**The density and volume per atom of crystals of three elements**

This table covers 10 crystals of three elements. Their density and volume per atom were obtained from calculations with HSE06 in VASP 6.6.1.

| crystal | density (g/cm³) | volume per atom (Å³) |
|---|---|---|
| AlBiO3 (R3c) | 8.5 | 11.1 |
| In2BiP (P-4m2) | 6.2 | 31.5 |
| In2SbAs (P3m1) | 5.6 | 31.8 |
| AlGaO3 (R3c) | 5.3 | 9.0 |
| MgZnO2 (P4/nmm) | 5.3 | 9.6 |
| B4As3N (P-43m) | 5.1 | 11.4 |
| MgHgS2 (I-42d) | 5.0 | 24.2 |
| SrMg2Sb2 (P-3m1) | 4.2 | 30.3 |
| SnSiO4 (P312) | 3.0 | 19.6 |
| Be4S3O (P-43m) | 2.5 | 12.1 |

Knowing the volume per atom of one of these crystals gives little indication of its density. The density of a crystal equals its mean atomic mass divided by its volume per atom. With the mass in u and the volume in Å³, multiplying the quotient by 1.6605 gives the density in g/cm³. The density is highest for AlBiO3, with 8.5 g/cm³, and lowest for Be4S3O, with 2.5 g/cm³.